Table of maximum atomic spin moment and gap between filled and empty levels: point defects in crystals that contain aluminium

The maximum atomic spin moment and gap between filled and empty levels of 13 point defects in crystals that contain aluminium were computed in VASP 6.6.1 at the HSE06 level and are listed here. The geometries used here were relaxed with PBEsol in an earlier step.

| crystal | crystal structure | defect | max. spin moment of an atom (μB) | gap between filled and empty levels (eV) |
|---|---|---|---|---|
| ScAlP2 | P3m1 | 5.56% Si | 0.208 | 0.96 |
| Al3InO6 | R3 | Pb-doped, cell of 40 atoms | 0.242 | 0.89 |
| Al3Ga2InP6 | Cm | Ga vacancy (site 2 of 2), cell of 23 atoms | 0.210 | 0.62 |
| AlAgO2 | P6_3/mmc | N-doped, cell of 32 atoms | 0.236 | 0.58 |
| Al3Sb2P | Imm2 | Sn-doped, cell of 30 atoms | 0.161 | 0.38 |
| Al2AsP | R3m | Ge-doped, +1.2% biaxial strain in the (0001) plane, cell of 28 atoms | 0.221 | 0.36 |
| AlAs | wurtzite | O-doped, cell of 48 atoms | 0.043 | 0.12 |
| AlN | Cmc2_1 | 12.5% Cd, +3% biaxial strain in the (10-10) plane | 0.237 | 0.00 |
| Al2TeC | R3m | Al-on-Te antisite, cell of 64 atoms | 0.009 | 0.00 |
| Al4SbP3 | R3m | Ge-doped, cell of 32 atoms | 0.130 | 0.00 |
| Al3AsP2 | C222 | As-on-Al antisite (next to 2 As and 2 P), cell of 24 atoms | 0.000 | 0.00 |
| GaAl3N4 | P-43m | C-doped, cell of 32 atoms | 0.291 | 0.00 |
| AlHO2 | Pnma | 12.5% Mg | 0.221 | 0.00 |

No clear link between the gap between filled and empty levels and the maximum atomic spin moment appears in these data. The largest maximum atomic spin moment in the table belongs to C-doped GaAl3N4, at 0.291 μB, and the smallest to the As-on-Al antisite in Al3AsP2, at 0.000 μB. A mean maximum atomic spin moment of 0.088 μB holds for the 3 crystals that contain arsenic. The remaining ones average 0.195 μB.